**Shear modulus, volume per atom and transverse speed of sound of crystals of space group Amm2**

For 6 crystals of space group Amm2, the shear modulus, volume per atom and transverse speed of sound were obtained from LDA calculations in CP2K and are collected in the following table. With LDA, the calculated volumes typically fall short of the measured ones by a small amount, which leads to slightly overestimated densities.

| crystal | shear modulus (GPa) | volume per atom (Å³) | transverse speed of sound (km/s) |
|---|---|---|---|
| Si5GeSn2 | 51.26 | 22.792 | 3.53 |
| Ca2CdSb | 27.83 | 27.840 | 2.44 |
| Cd4Te3Se | 15.28 | 31.991 | 1.61 |
| Al4As3P | 44.37 | 21.719 | 3.57 |
| GaIn3BiAs3 | 22.81 | 28.387 | 1.92 |
| Ca2AlSb | 27.76 | 26.790 | 2.80 |

The largest volume per atom in the table is found for Cd4Te3Se (31.991 Å³), and the smallest for Al4As3P (21.719 Å³). The order of the crystals by volume per atom is in every case the reverse of their order by transverse speed of sound.